### Crystals of two elements: electronic permittivity and minimum direct gap

The table lists the electronic permittivity and minimum direct gap of 8 crystals of two elements, calculated with r2SCAN+D3(BJ) in the unnamed plane-wave code. All structures had been relaxed with r2SCAN prior to the calculations. The mean atomic mass requires no calculation beyond the formula.

| crystal | structure | electronic relative permittivity | minimum direct gap (eV) | mean atomic mass (u) |
|---|---|---|---|---|
| Si3N4 | P6_3/m | 4.005 | 5.204 | 20.0 |
| SiC | R3m | 6.616 | 3.616 | 20.0 |
| TiO2 | Pnma | 5.729 | 3.079 | 26.6 |
| TiO2 | C2/m | 5.533 | 3.400 | 26.6 |
| Nb2O5 | C2/m | 4.718 | 3.350 | 38.0 |
| ZrO2 | C2/m | 4.009 | 5.188 | 41.1 |
| ZnS | R3m | 5.391 | 2.762 | 48.7 |
| SnO2 | C2/m | 3.782 | 1.890 | 50.2 |

Of all entries, Si3N4 shows the largest minimum direct gap (5.204 eV) and SnO2 the smallest minimum direct gap (1.890 eV). A higher mean atomic mass mostly goes with a smaller minimum direct gap in this table. Compare ZrO2 and TiO2 (Pnma): mean atomic mass 41.1 u against 26.6 u, minimum direct gap 5.188 eV against 3.079 eV. Despite the higher mean atomic mass, ZrO2 has the larger minimum direct gap.